## Computed values of lattice parameter a and Poisson's ratio for crystals of space group Pm

The 9 crystals of space group Pm in the table below are compared by their lattice parameter a and Poisson's ratio, which were computed with LAMMPS at the Stillinger-Weber level.

| crystal | a (Å) | Poisson's ratio |
|---|---|---|
| ZnCd4HgS6 | 7.0790 | 0.2698 |
| Zn2Cd2Se3S | 6.6768 | 0.2766 |
| Zn3CdSeS3 | 6.4578 | 0.3060 |
| Zn5CdHg2Se8 | 7.1136 | 0.3147 |
| Zn4TeSeS2 | 6.9466 | 0.3174 |
| Zn5Cd2HgS8 | 6.7869 | 0.3222 |
| Zn5CdHg2Te8 | 7.6316 | 0.3302 |
| Cd2Hg6Te6SeS | 6.3513 | 0.3366 |
| Zn5CdHg2S8 | 6.7988 | 0.3380 |

The Poisson's ratio does not follow the lattice parameter a in any obvious pattern across this set of crystals.